Calculated band gap, lattice parameter c, lattice parameter b and mean nearest-neighbour distance for crystals of space group Amm2 that contain oxygen

For 6 crystals of space group Amm2 that contain oxygen, band gap, lattice parameter c, lattice parameter b and mean nearest-neighbour distance were calculated with TPSS in VASP and are given in the table.

<table>
<tr><th>crystal</th><th>band gap (eV)</th><th>c (Å)</th><th>b (Å)</th><th>mean nearest-neighbour distance (Å)</th></tr>
<tr><td>Ba2TiPbO6</td><td>0.67</td><td>6.035</td><td>5.98</td><td>2.15</td></tr>
<tr><td>BaCaTi2O6</td><td>2.04</td><td>5.613</td><td>5.59</td><td>2.06</td></tr>
<tr><td>Ba3Ti2SnO9</td><td>2.34</td><td>5.790</td><td>5.77</td><td>2.13</td></tr>
<tr><td>BaCaZr2O6</td><td>3.47</td><td>5.982</td><td>5.88</td><td>2.17</td></tr>
<tr><td>BaCaHf2O6</td><td>3.80</td><td>5.906</td><td>5.83</td><td>2.16</td></tr>
<tr><td>Ba2TiSnO6</td><td>2.25</td><td>5.808</td><td>5.80</td><td>2.15</td></tr>
</table>

Without exception, the crystals fell in the same order in lattice parameter c as in lattice parameter b. Down the group (BaCaTi2O6 5.613 Å, BaCaZr2O6 5.982 Å, BaCaHf2O6 5.906 Å), the lattice parameter c went up at some steps and down at others.